The following values of ionisation energy, mean nearest-neighbour distance and electron affinity were computed for 7 films that contain tellurium. All calculations were performed with r2SCAN in the unnamed plane-wave code.

```
crystal	crystal structure	film	ionisation energy (eV)	mean nearest-neighbour distance (Å)	electron affinity (eV)
Cd4TeS3(11-20)	R-3m	3.9 Å	5.455	2.5218	4.03
Zn4BeTe2Se3(100)	Imm2	4.0 Å	5.581	2.3659	3.04
Ge2BiSbTe5(010)	Cm	6.1 Å	4.717	2.7686	3.65
Al2CuAgTe4(100)	I-42m	6.1 Å	5.263	2.5253	4.39
Sc2Ge2Te4Se(010)	Cm	11.5 Å	5.120	2.7114	3.78
Zn4CdTeSe4(11-20)	R3m	8.2 Å	5.741	2.4526	3.68
ZnCd2Hg3Te3S3(010)	Cm	13.0 Å	5.527	2.5173	4.68
```

On the whole, a higher ionisation energy is accompanied by a smaller mean nearest-neighbour distance, though some exceptions occur. An exception to this is found in Zn4CdTeSe4(11-20) and Zn4BeTe2Se3(100). The ionisation energy of Zn4CdTeSe4(11-20) is higher (5.741 eV against 5.581 eV), yet its mean nearest-neighbour distance is larger, at 2.4526 Å compared with 2.3659 Å.